We list below the band gap and electron affinity of 11 films with (100) faces that contain oxygen. None of these numbers is measured: all come from HSE06@PBE calculations run in GPAW. The crystal structures used here had been relaxed beforehand with r2SCAN.

| crystal | crystal structure | film | band gap (eV) | electron affinity (eV) |
|---|---|---|---|---|
| ZrSeO(100) | P4/nmm | 7.3 Å | 2.20 | 3.35 |
| ZnO(100) | P4_2/mnm | 11.0 Å | 2.76 | 4.36 |
| LaTaSiGeO8(100) | I-4m2 | 10.4 Å | 4.43 | 3.60 |
| In2O3(100) | C2/m | 11.6 Å | 2.08 | 5.37 |
| TaAlO4(100) | C2/m | 11.6 Å | 5.90 | 2.93 |
| HfO2(100) | P4_2/nmc | 3.5 Å | 5.71 | 1.59 |
| MgTaNbO6(100) | P-42_1m | 7.1 Å | 4.83 | 4.28 |
| YOF(100) | P4/nmm | 9.5 Å | 5.10 | 1.04 |
| BSbO4(100) | I-4 | 7.2 Å | 4.68 | 3.18 |
| Sr2MgWO6(100) | I4/m | 5.5 Å | 4.61 | 1.45 |
| ZrHfO4(100) | Cmmm | 13.7 Å | 5.63 | 2.95 |

Of all the crystals in the table, In2O3(100) has the largest electron affinity, 5.37 eV, and YOF(100) the smallest, 1.04 eV. The band gap and the electron affinity tend to move in opposite directions: crystals with a larger band gap usually have a smaller electron affinity. TaAlO4(100) and YOF(100) go against the tendency. Although the band gap of TaAlO4(100) is larger (5.90 eV versus 5.10 eV), its electron affinity is larger than that of YOF(100) (2.93 eV versus 1.04 eV). A further exception is found for ZrHfO4(100) and Sr2MgWO6(100). The band gap of ZrHfO4(100) is larger (5.63 eV against 4.61 eV), but its electron affinity of 2.95 eV is larger than the 1.45 eV of Sr2MgWO6(100).